This file holds Fermi velocity and electron–phonon coupling constant for 6 elemental crystals. The values come from PBEsol calculations run in the unnamed code.

```json
[
  {"crystal": "Ir", "structure": "hcp", "mean Fermi velocity (×10⁵ m/s)": 5.4, "electron–phonon coupling λ": 0.540},
  {"crystal": "Nb", "structure": "bcc", "mean Fermi velocity (×10⁵ m/s)": 5.7, "electron–phonon coupling λ": 1.386},
  {"crystal": "Ir", "structure": "fcc", "mean Fermi velocity (×10⁵ m/s)": 8.0, "electron–phonon coupling λ": 0.396},
  {"crystal": "Al", "structure": "fcc", "mean Fermi velocity (×10⁵ m/s)": 14.9, "electron–phonon coupling λ": 0.407},
  {"crystal": "Al", "structure": "hcp", "mean Fermi velocity (×10⁵ m/s)": 15.1, "electron–phonon coupling λ": 0.475},
  {"crystal": "In", "structure": "I4/mmm", "mean Fermi velocity (×10⁵ m/s)": 16.1, "electron–phonon coupling λ": 0.872}
]
```

The largest electron–phonon coupling constant belongs to Nb (1.386). The smallest electron–phonon coupling constant belongs to Ir (fcc) (0.396). Knowing the Fermi velocity of a crystal here does not help predict its electron–phonon coupling constant.